Calculations with PBEsol in VASP 6.6.1 gave the mean nearest-neighbour distance, shear modulus and formation energy of 10 crystals that contain magnesium. The table below shows the results.

```
crystal    structure  mean nearest-neighbour distance (Å)  shear modulus (GPa)  formation energy (eV/atom)
Mg3SbAs         C2/m                                2.717                 20.9                       −0.47
MgHgSe2         P3m1                                2.601                 13.8                       −0.69
CaMg2C3N6       C2/m                                1.493                 26.7                       −0.77
Mg2PCl           R3m                                2.460                 11.2                       −0.83
CaMg2AsP        P3m1                                2.681                 40.5                       −0.95
MgIr2O4       spinel                                2.051                 38.5                       −1.06
MgZnS2           R3m                                2.352                 24.0                       −1.10
BaMg3S4        Pm-3m                                2.811                 37.3                       −1.32
MgCdO2        P4/mmm                                2.262                 70.5                       −1.81
Mg2TiGeO6       C2/m                                1.947                 79.0                       −2.56
```

The shear modulus of Mg2TiGeO6 is 79.0 GPa. This is the highest value in the table. The shear modulus of Mg2PCl is the lowest, at 11.2 GPa. Most crystals with a higher formation energy show a lower shear modulus. Mg3SbAs goes against this tendency when set beside Mg2PCl. Its formation energy is higher (−0.47 eV/atom against −0.83 eV/atom). Its shear modulus is higher (20.9 GPa against 11.2 GPa). The table holds 3 crystals that contain oxygen. The mean shear modulus is 62.7 GPa for these and 24.9 GPa for the rest.